## Point defects in crystals that contain magnesium compared by maximum gap near the Fermi level, change in volume per atom and distance to the site's neighbours

Calculations with PBEsol in VASP provided the maximum gap near the Fermi level, change in volume per atom and distance to the site's neighbours of 9 point defects in crystals that contain magnesium, which are summarized in the table below.

```
crystal	crystal structure	defect	max. gap near the Fermi level (eV)	change in volume (%)	mean distance to neighbours (Å)
MgHgS2	R3m	12.5% N, +1.5% biaxial strain in the (0001) plane	0.66	-3.4	2.12
MgZnCdTe3	P6_3mc	As-doped, cell of 36 atoms	0.88	-1.5	2.53
MgCdSn2O6	R3	Ga-doped, cell of 40 atoms	1.73	-1.4	2.03
MgSe	wurtzite	4.17% S	2.54	-0.6	2.47
MgF2	Pa-3	12.5% Cu	4.32	0.4	2.04
Mg2SiSnN4	I-4	Ag-doped, cell of 32 atoms	1.01	0.9	2.22
Mg5ZnO6	C2/m	Al-doped, cell of 24 atoms	3.21	1.8	2.00
Mg2OsH6	Fm-3m	Na-doped, cell of 36 atoms	3.06	2.7	2.38
MgO	rock salt	25% F	2.78	12.5	2.19
```

Among these crystals, MgO with 25% F has the largest change in volume per atom (12.5 %), while MgHgS2 with 12.5% N has the smallest (-3.4 %). There is a general tendency for the maximum gap near the Fermi level to be larger in crystals whose change in volume per atom is larger.

Not every pair follows the rule. For MgO with 25% F the change in volume per atom is 12.5 % and for MgF2 with 12.5% Cu it is 0.4 %, yet the maximum gap near the Fermi level of MgO with 25% F (2.78 eV) is smaller than that of MgF2 with 12.5% Cu (4.32 eV). The same kind of deviation is seen between Ag-doped Mg2SiSnN4 and MgSe with 4.17% S. The change in volume per atom of Ag-doped Mg2SiSnN4 is larger than that of MgSe with 4.17% S (0.9 % and -0.6 %), and yet the maximum gap near the Fermi level of Ag-doped Mg2SiSnN4 is smaller, at 1.01 eV against 2.54 eV. Among the entries, 3 contain oxygen. Their mean change in volume per atom is 4.3 %, compared with -0.2 % for the rest.